### Computed values of Fermi velocity and density of states near the Fermi level for crystals that contain titanium

The following table holds calculated Fermi velocity and density of states near the Fermi level for 7 crystals that contain titanium. The calculations used PW91 and were run in FLEUR MaX-R8.1. All structures used here had first been relaxed with PBE. Only the mean atomic mass comes from the formula. It is not an outcome of the calculations.

\begin{tabular}{lrrrr}
\hline
crystal & structure & mean Fermi velocity (×10⁵ m/s) & mean atomic mass (u) & DOS within 0.2 eV of the Fermi level (states/eV per atom) \\
\hline
TiTaC2 & R-3m & 6.6 & 63 & 0.304 \\
Ti2O & CdI2 type & 3.7 & 37 & 0.367 \\
TiAlRu2 & Heusler & 3.3 & 69 & 0.903 \\
TiW & Cmme & 2.9 & 116 & 1.397 \\
TiSe & NiAs type & 2.5 & 63 & 0.655 \\
TiFeSn & half-Heusler & 2.1 & 74 & 1.025 \\
TiFeSb & half-Heusler & 2.0 & 75 & 0.982 \\
\hline
\end{tabular}

- The Fermi velocity ranges from 2.0 ×10⁵ m/s for TiFeSb to 6.6 ×10⁵ m/s for TiTaC2.
- On the whole, a higher density of states near the Fermi level goes with a lower Fermi velocity.
- Compare TiW and TiFeSb: the first has the higher density of states near the Fermi level, 1.397 states/eV per atom against 0.982 states/eV per atom, but its Fermi velocity is higher, 2.9 ×10⁵ m/s against 2.0 ×10⁵ m/s.